Crystals that contain calcium and their shear modulus, maximum zone-centre phonon frequency without LO shift, longitudinal speed of sound and Poisson's ratio

The table lists 14 crystals that contain calcium. For each one it gives the shear modulus, maximum zone-centre phonon frequency without LO shift, longitudinal speed of sound and Poisson's ratio. All values were calculated with MACE-MPA-0 in MACE 0.3.16.

| crystal | shear modulus (GPa) | max. phonon at Γ, no LO shift (cm⁻¹) | longitudinal speed of sound (km/s) | Poisson's ratio |
|---|---|---|---|---|
| Ca4Te3Se (Pm-3m) | 26.7 | 165.92 | 4.23 | 0.217 |
| CaZn2SbAs (P3m1) | 20.9 | 174.92 | 3.87 | 0.311 |
| CsCaI3 (Cmcm) | 6.6 | 181.97 | 2.35 | 0.289 |
| CaHfAs2 (R-3m) | 49.6 | 207.13 | 4.56 | 0.221 |
| CaMnPBr (P4/mmm) | 30.1 | 296.97 | 4.89 | 0.237 |
| Ca2SO (Pmma) | 31.2 | 355.63 | 6.03 | 0.286 |
| Ca3PbO4 (C2/m) | 57.9 | 432.61 | 5.74 | 0.254 |
| Ca3ZnO4 (R-3m) | 44.7 | 535.68 | 6.66 | 0.331 |
| Sr3CaPtO6 (R-3c) | 51.0 | 570.33 | 5.24 | 0.280 |
| BaCaRu2O6 (P4/mmm) | 48.9 | 687.65 | 6.14 | 0.367 |
| CaMgO4 (P2_1/c) | 41.0 | 811.42 | 7.35 | 0.336 |
| SrCaZr2O6 (Fm-3m) | 84.5 | 829.31 | 7.67 | 0.275 |
| CaSeO4 (P6_222) | 28.4 | 849.18 | 5.71 | 0.290 |
| Ca2OsH6 (Fm-3m) | 41.1 | 1912.70 | 4.91 | 0.223 |

The maximum zone-centre phonon frequency without LO shift spans from 165.92 cm⁻¹ for Ca4Te3Se to 1912.70 cm⁻¹ for Ca2OsH6. As a rule, a higher maximum zone-centre phonon frequency without LO shift comes with a higher longitudinal speed of sound. There may be exceptions. Take Ca2OsH6 and Ca3ZnO4. The maximum zone-centre phonon frequency without LO shift of Ca2OsH6 is higher (1912.70 cm⁻¹ vs. 535.68 cm⁻¹), but its longitudinal speed of sound is lower (4.91 km/s vs. 6.66 km/s). This goes against the trend.